Calculated gap between filled and empty levels and defect formation energy of sulfur vacancies in crystals that contain sulfur

The table lists the gap between filled and empty levels and defect formation energy of 10 sulfur vacancies in crystals that contain sulfur, as calculated with PBEsol in Quantum ESPRESSO 7.5.

```
crystal     crystal structure                                      defect  gap between filled and empty levels (eV)  defect formation energy (eV)
Ag2GeS3                Cmc2_1  S vacancy (next to 1 Ge), cell of 35 atoms                                     0.838                         1.180
SiS2                    I-42d                 S vacancy, cell of 23 atoms                                     2.670                         1.218
Ag3AsS3                   R3c                 S vacancy, cell of 27 atoms                                     0.779                         1.410
PdSeS              P2_12_12_1                 S vacancy, cell of 23 atoms                                     0.000                         1.776
ZnS                       R3m   S vacancy (site 4 of 7), cell of 41 atoms                                     2.023                         2.063
Ge3TeSeS                 P3m1                 S vacancy, cell of 23 atoms                                     0.000                         2.324
Bi2SO2                 I4/mmm                 S vacancy, cell of 24 atoms                                     0.000                         2.726
Zn3Cd2S5                  R3m   S vacancy (site 2 of 5), cell of 29 atoms                                     1.325                         3.248
MgZn3Se2S2               Amm2                 S vacancy, cell of 31 atoms                                     1.836                         3.722
Zn5Se2S3                  R3m   S vacancy (site 3 of 3), cell of 29 atoms                                     1.425                         3.791
```

In this set, the gap between filled and empty levels and the defect formation energy appear to be unrelated. Averaged over the 4 crystals that contain zinc, the gap between filled and empty levels is 1.652 eV, while the remaining crystals average 0.715 eV.